## Table of band gap, layer spacing and mean nearest-neighbour distance for sheets that contain indium

Below are 8 sheets that contain indium. The band gap, layer spacing and mean nearest-neighbour distance in the table come from rev-vdW-DF2 calculations run in VASP 6.6.1.

```
crystal,form,band gap (eV),layer spacing (Å),mean nearest-neighbour distance (Å)
VInGeC,3 layers,0.0,8.21,2.319
GaInS2,"turned 180°, S over In",1.4,8.02,2.450
Ga3InSe4,2 layers,1.1,8.16,2.500
In6TeSe2S3,2 layers,1.0,8.41,2.606
In6Se5S,2 layers,0.9,8.35,2.639
In2GeTe4,2 layers,0.0,13.59,2.915
InSbTe3,2 layers,0.0,10.04,2.988
InI,3 layers,1.5,6.36,3.241
```

The band gap and the layer spacing tend to move in opposite directions in this table. In6TeSe2S3 has a larger band gap than VInGeC (1.0 eV vs. 0.0 eV), yet the layer spacing of In6TeSe2S3 is larger: 8.41 Å vs. 8.21 Å. Of these crystals, 3 contain tellurium. Their mean band gap is 0.3 eV, while the others have a mean of 1.0 eV.